Using the chgnet package at the CHGNet 0.3.0 level, we computed the mean nearest-neighbour distance and density of 17 crystals of space group P3m1 that contain oxygen. The table collects these results. No calculation is behind the mean atomic mass. The formula of each crystal determines it.

| crystal | mean nearest-neighbour distance (Å) | density (g/cm³) | mean atomic mass (u) |
|---|---|---|---|
| LaCeO3 | 2.3981 | 6.8 | 65.41 |
| SrCeO3 | 2.3082 | 5.8 | 55.15 |
| Mg2CdCo3O6 | 2.1554 | 5.8 | 36.15 |
| Mg2Co3GeO6 | 2.1467 | 5.3 | 32.84 |
| ZrHfTiO6 | 2.1283 | 7.2 | 45.95 |
| MgSn2O3 | 2.1264 | 4.9 | 51.62 |
| FeCuSeO | 2.1173 | 5.4 | 53.59 |
| Mg2Co3HgO6 | 2.1138 | 6.6 | 43.50 |
| MgZn4Cd3O8 | 2.0284 | 5.5 | 46.94 |
| MgZn2CdO4 | 2.0145 | 5.1 | 41.43 |
| MgZn4CdO6 | 2.0091 | 5.2 | 41.19 |
| Zn5CoO6 | 2.0009 | 5.4 | 40.15 |
| MgZn2O3 | 1.9970 | 4.5 | 33.84 |
| MgCoO2 | 1.9958 | 3.9 | 28.81 |
| MgZn4CuO6 | 1.9912 | 5.0 | 37.11 |
| CsInWMoO8 | 1.9615 | 4.1 | 54.63 |
| CsScWMoO8 | 1.9576 | 3.8 | 48.80 |

The mean nearest-neighbour distance ranges from 1.9576 Å for CsScWMoO8 to 2.3981 Å for LaCeO3. In most cases, the crystal with the higher density also has the larger mean nearest-neighbour distance. A counterexample is found in Zn5CoO6 and MgSn2O3: 5.4 g/cm³ against 4.9 g/cm³ in density, so Zn5CoO6 has the higher density, but 2.0009 Å against 2.1264 Å in mean nearest-neighbour distance, so its mean nearest-neighbour distance is smaller. A second exception is Mg2Co3HgO6 compared with Mg2Co3GeO6: the density of Mg2Co3HgO6 is higher (6.6 g/cm³ against 5.3 g/cm³), yet its mean nearest-neighbour distance is smaller (2.1138 Å against 2.1467 Å).